The table holds calculated densities of states near the Fermi level. It covers 9 crystals of space group P-6m2. The calculations used revTPSS in VASP 6.6.1. Structures: relaxed first with PBE+D3(BJ), a separate method. Mean atomic mass comes from the chemical formula alone, not from the calculations.

| crystal | mean atomic mass (u) | DOS within 0.2 eV of the Fermi level (states/eV per atom) |
|---|---|---|
| CdHgBiF | 135.2 | 0.218 |
| ZnSiN2 | 30.4 | 0.264 |
| CdHgSbF | 113.4 | 0.176 |
| TaSeS | 97.3 | 0.780 |
| ZnSnN2 | 53.0 | 0.254 |
| TaReSe4 | 113.8 | 0.762 |
| VInP2Br2 | 64.6 | 0.576 |
| CdHgPF | 90.7 | 0.138 |
| CdHgAsF | 101.7 | 0.148 |

The density of states near the Fermi level is highest for TaSeS, 0.780 states/eV per atom, and lowest for CdHgPF, 0.138 states/eV per atom. The density of states near the Fermi level does not predict the mean atomic mass here. No clear tendency is visible.

For the 4 crystals that contain cadmium, the density of states near the Fermi level averages 0.170 states/eV per atom. The remaining crystals average 0.527 states/eV per atom. Series: CdHgPF 0.138 states/eV per atom, CdHgAsF 0.148 states/eV per atom, CdHgSbF 0.176 states/eV per atom, CdHgBiF 0.218 states/eV per atom. One element is replaced by the next one down its group. Each time the density of states near the Fermi level grows.